### Computed density and volume per atom for a set of crystals that contain sulfur

Calculations with PBE+D3(BJ) in the unnamed plane-wave code provided the density and volume per atom of 13 crystals that contain sulfur, which are presented in the following table.

```
crystal,density (g/cm³),volume per atom (Å³)
PtTeS (P2_1/m),9.415,20.856
Pt4Se3S5 (Pm),8.911,18.285
ReTeS (R3m),9.540,20.067
VPt3Se7S (P3m1),8.578,19.698
SnS2 (I-42d),3.812,26.545
ZrPtS4 (C2/m),5.652,20.297
TaBiSe2S2 (P3m1),7.572,22.368
ReSnSeS3 (P3m1),6.560,20.253
NbSn3S8 (P-6m2),4.641,21.037
Zr2TeSeS2 (P3m1),5.197,24.133
In2SeS (R3m),5.106,27.700
WSnS4 (P-6m2),6.099,19.548
Ga3InTeSeS2 (P3m1),4.862,25.386
```

The volume per atom ranges from 18.285 Å³ for Pt4Se3S5 to 27.700 Å³ for In2SeS. In the majority of cases, the crystals of higher density are those of smaller volume per atom. One departure from the trend concerns PtTeS and WSnS4. With 9.415 g/cm³ against 6.099 g/cm³, PtTeS has the higher density, but its volume per atom (20.856 Å³) is larger than that of WSnS4 (19.548 Å³). Since the mean atomic mass of PtTeS, 118.25 u, exceeds that of WSnS4, 71.80 u, the density of PtTeS is higher despite its larger volume per atom. The comparison of TaBiSe2S2 with ZrPtS4 gives a further exception. With 7.572 g/cm³, the density of TaBiSe2S2 is higher than the 5.652 g/cm³ of ZrPtS4, whereas the volume per atom of TaBiSe2S2, at 22.368 Å³, is larger than that of ZrPtS4, at 20.297 Å³. The higher density of TaBiSe2S2 despite its larger volume per atom is explained by its heavier atoms: the mean atomic mass is 102.00 u, compared with 69.09 u for ZrPtS4. Averaged over the 4 crystals that contain platinum, the volume per atom is 19.784 Å³. The remaining crystals average 23.004 Å³. Calculations of this type leave open whether all of these crystals can be made. Several of them exist only on paper.